Density and lattice parameter a of crystals of space group P6_322

For 14 crystals of space group P6_322 we calculated the density and lattice parameter a with SevenNet-0 in SevenNet, and the table collects those values.

| crystal | density (g/cm³) | a (Å) |
|---|---|---|
| GeO2 | 3.2 | 5.2078 |
| Sc3O | 3.6 | 5.6258 |
| Mg3N | 2.3 | 5.4200 |
| SnO2 | 3.4 | 5.7414 |
| Co3N | 8.1 | 4.5626 |
| CO2 | 2.7 | 4.1257 |
| Y3O | 5.1 | 6.1380 |
| Zr3O | 6.6 | 5.6847 |
| Zr3C | 6.2 | 5.7369 |
| Zr3N | 6.5 | 5.6986 |
| Nb3CoS6 | 5.2 | 5.7855 |
| SiO2 | 2.0 | 5.1109 |
| Ni3N | 8.0 | 4.5899 |
| Fe3N | 7.4 | 4.6624 |

So here the density doesn't follow the lattice parameter a in any obvious way. Take the 3 crystals that contain zirconium. Their mean lattice parameter a is 5.7067 Å. For the remaining crystals it's 5.1791 Å.